I run r2SCAN calculations in the unnamed plane-wave code for 19 crystals that contain sulfur, and the table shows the resulting effective hole mass, formation energy and band gap.

```
crystal        structure  hole mass (mₑ)  formation energy (eV/atom)  band gap (eV)
BeAu2SnS4            I-4            0.25                     -0.3798          0.336
Cu2HgSiSe2S2        Fmm2            0.39                     -0.4280          0.535
HgPb2SeS2          P-3m1            0.53                     -0.4618          0.447
InTlS2              I222            0.55                     -0.4666          0.795
GaAg2BS4             I-4            0.85                     -0.5025          2.108
Zn2HgS3               P1            0.59                     -0.5789          1.168
GaInS3               R32            0.66                     -0.6902          0.896
Al3GaCd4As4S4        R3m            0.25                     -0.7315          1.561
MgCu2SiSe2S2        Fmm2            0.57                     -0.7459          1.670
Cd3Se2S               Cc            0.27                     -0.7812          1.176
K2TlBi3S6           C2/m            0.53                     -0.8050          1.392
Zn5HgSe2S4            Cm            0.44                     -0.8063          1.373
MgBe3Te2S2           R3m            0.39                     -0.8673          2.085
Zn3BeSeS3            R3m            0.47                     -0.9843          2.941
MgZn5S6             Pmm2            0.45                     -1.1022          2.848
Mg2SnS3             Immm            0.24                     -1.1802          1.272
Mg2PbSe2S          P-3m1            0.39                     -1.2037          1.390
Mg3TeS2             P3m1            0.49                     -1.4014          1.938
SrS            rock salt            0.56                     -2.4879          2.922
```

Crystals with a higher formation energy mostly have a smaller band gap, though not without exception. GaAg2BS4 and Mg2SnS3 go against this: GaAg2BS4 has the higher formation energy (-0.5025 eV/atom against -1.1802 eV/atom), yet its band gap is larger, 2.108 eV against 1.272 eV.